# Table of surface energy, mean nearest-neighbour distance and work function: films that contain platinum

Calculated with PBEsol in the unnamed code, the surface energy, mean nearest-neighbour distance and work function of 12 films that contain platinum are listed here.

| crystal | crystal structure | film | surface energy (J/m²) | mean nearest-neighbour distance (Å) | work function (eV) |
|---|---|---|---|---|---|
| PdPtSn8(100) | C222 | 6.4 Å | 0.584 | 2.74 | 4.140 |
| PtSn4(001) | Ccce | 9.6 Å | 0.797 | 2.68 | 4.418 |
| Pt2Sn3(0001) | P6_3/mmc | 13.0 Å | 0.878 | 2.72 | 3.938 |
| SrZnGaPt(11-20) | R3m | 8.7 Å | 0.990 | 2.65 | 3.566 |
| Mg2Pt(101) | I4/mcm | 6.3 Å | 1.240 | 2.62 | 3.926 |
| Pt4SiGe(100) | C2/m | 6.6 Å | 1.325 | 2.40 | 5.059 |
| Sc2PtIr(110) | P4/mmm | 6.8 Å | 1.653 | 2.71 | 4.031 |
| NiPtSiGe(010) | P2_1/m | 5.3 Å | 1.666 | 2.31 | 4.787 |
| Pt2Si(10-10) | P-62m | 22.5 Å | 1.742 | 2.40 | 5.217 |
| Al5Ni2PtRu2(110) | P4/mmm | 6.4 Å | 1.902 | 2.49 | 4.786 |
| Al3Pt2(10-10) | P-3m1 | 7.3 Å | 2.073 | 2.46 | 4.766 |
| TiPtSi(010) | Pnma | 3.8 Å | 2.370 | 2.49 | 4.535 |

Crystals with a larger mean nearest-neighbour distance mostly have a lower surface energy. TiPtSi(010) and NiPtSiGe(010) go against this tendency. The mean nearest-neighbour distance of TiPtSi(010) is 2.49 Å and that of NiPtSiGe(010) is 2.31 Å, but the surface energy of TiPtSi(010), 2.370 J/m², is higher than that of NiPtSiGe(010), 1.666 J/m². For Pt2Sn3(0001) and Sc2PtIr(110) the mean nearest-neighbour distances are nearly equal, 2.72 Å and 2.71 Å, while the surface energies differ clearly, 0.878 J/m² and 1.653 J/m².